**Elemental crystals, density and volume per atom**

Below are the density and volume per atom of 13 elemental crystals. All values were calculated with LDA+SOC, using the unnamed code.

| crystal | density (g/cm³) | volume per atom (Å³) |
|---|---|---|
| Ir (fcc) | 23.06 | 13.84 |
| Tc (fcc) | 11.64 | 13.84 |
| Re (fcc) | 21.46 | 14.41 |
| Pt (fcc) | 21.91 | 14.79 |
| W (fcc) | 19.42 | 15.72 |
| W (hcp) | 19.37 | 15.76 |
| Au (fcc) | 19.89 | 16.44 |
| Ta (bcc) | 17.49 | 17.18 |
| Ta (fcc) | 16.96 | 17.72 |
| Au (diamond) | 12.56 | 26.03 |
| Tl (hcp) | 12.63 | 26.87 |
| La (bcc) | 6.96 | 33.13 |
| Pb (diamond) | 8.59 | 40.07 |

The volume per atom tends to fall as the density rises. Au (fcc) and Tc run against this tendency. Au (fcc) has the higher density, 19.89 g/cm³ against 11.64 g/cm³, but its volume per atom, 16.44 Å³, is larger than the 13.84 Å³ of Tc. The higher density of Au (fcc) comes from its heavier atoms (196.97 u on average, against 97.00 u for Tc). Its volume per atom is larger, but density is mean atomic mass divided by volume per atom, and here the mass ratio is the greater.